In what follows, 10 crystals of three elements are compared by their Debye temperature and elastic constant C44, all calculated with SevenNet-l3i5 in SevenNet 0.13.0.

| crystal | elastic Debye temperature (K) | C44 (GPa) |
|---|---|---|
| AlInO3 (R32) | 571.1 | 77.8 |
| BaGeO3 (cubic perovskite) | 544.3 | 131.4 |
| HfMo2C3 (P-3m1) | 527.4 | 170.8 |
| YInN2 (I4_1/amd) | 468.0 | 87.8 |
| AlCo6Mo (P-6m2) | 406.4 | 69.7 |
| TiWC (P3m1) | 401.0 | 83.5 |
| V6InSn (Pm-3) | 288.3 | 29.7 |
| ZnCd2F6 (P-3m1) | 260.1 | 43.3 |
| VNiAs (half-Heusler) | 250.2 | 17.4 |
| FeRu2Pb (Heusler) | 232.3 | 52.9 |

Broadly, the Debye temperature and the elastic constant C44 move in the same direction: the higher the one, the higher the other, with some exceptions. Against this tendency, AlInO3 has a higher Debye temperature than HfMo2C3 (571.1 K against 527.4 K) but a lower elastic constant C44 (77.8 GPa against 170.8 GPa). At the top of the range in elastic constant C44 stands HfMo2C3 with 170.8 GPa, while VNiAs, with 17.4 GPa, sits at the bottom.